# Table of heat capacity at 300 K, Grüneisen parameter, Debye temperature and density for crystals that contain indium

Included here are 13 crystals that contain indium, each with its heat capacity at 300 K, Grüneisen parameter, Debye temperature and density. The calculations were carried out in UPET 0.3.1 at the PET-OMAD-S level.

<table>
<tr><th>crystal</th><th>structure</th><th>isobaric heat capacity at 300 K (J/(K·mol of atoms))</th><th>Grüneisen parameter at 300 K</th><th>elastic Debye temperature (K)</th><th>density (g/cm³)</th></tr>
<tr><td>InNi</td><td>CsCl type</td><td>25.3</td><td>2.8</td><td>272.61</td><td>9.66</td></tr>
<tr><td>LuInPd2</td><td>Heusler</td><td>25.4</td><td>2.6</td><td>211.46</td><td>11.50</td></tr>
<tr><td>InAgSe2</td><td>R-3m</td><td>25.4</td><td>2.2</td><td>218.04</td><td>7.29</td></tr>
<tr><td>ZrInCu2</td><td>Heusler</td><td>24.6</td><td>2.1</td><td>307.54</td><td>8.67</td></tr>
<tr><td>YIn</td><td>CsCl type</td><td>25.0</td><td>1.8</td><td>210.43</td><td>6.65</td></tr>
<tr><td>Ti3InN</td><td>Pm-3m</td><td>21.8</td><td>1.6</td><td>373.22</td><td>6.33</td></tr>
<tr><td>Na2In2Se3S</td><td>Cm</td><td>24.8</td><td>1.6</td><td>259.99</td><td>4.91</td></tr>
<tr><td>Li3In2</td><td>R-3m</td><td>23.5</td><td>1.4</td><td>271.97</td><td>4.52</td></tr>
<tr><td>Y3InC</td><td>Pm-3m</td><td>23.1</td><td>1.0</td><td>381.22</td><td>5.67</td></tr>
<tr><td>GaInCu2Se4</td><td>I-4</td><td>23.9</td><td>0.8</td><td>236.56</td><td>5.72</td></tr>
<tr><td>GaIn3As4</td><td>P-43m</td><td>23.8</td><td>0.6</td><td>245.08</td><td>5.52</td></tr>
<tr><td>AlIn3As4</td><td>P-43m</td><td>23.5</td><td>0.5</td><td>251.79</td><td>5.20</td></tr>
<tr><td>In2S3</td><td>Cc</td><td>23.0</td><td>0.3</td><td>192.75</td><td>4.25</td></tr>
</table>

On the whole, Grüneisen parameter and heat capacity at 300 K rise together: where the Grüneisen parameter is larger, the heat capacity at 300 K tends to be higher as well. The trend does not hold for Ti3InN and GaIn3As4. Although Ti3InN has the larger Grüneisen parameter of the two (1.6 versus 0.6), its heat capacity at 300 K of 21.8 J/(K·mol of atoms) is lower than that of GaIn3As4 (23.8 J/(K·mol of atoms)).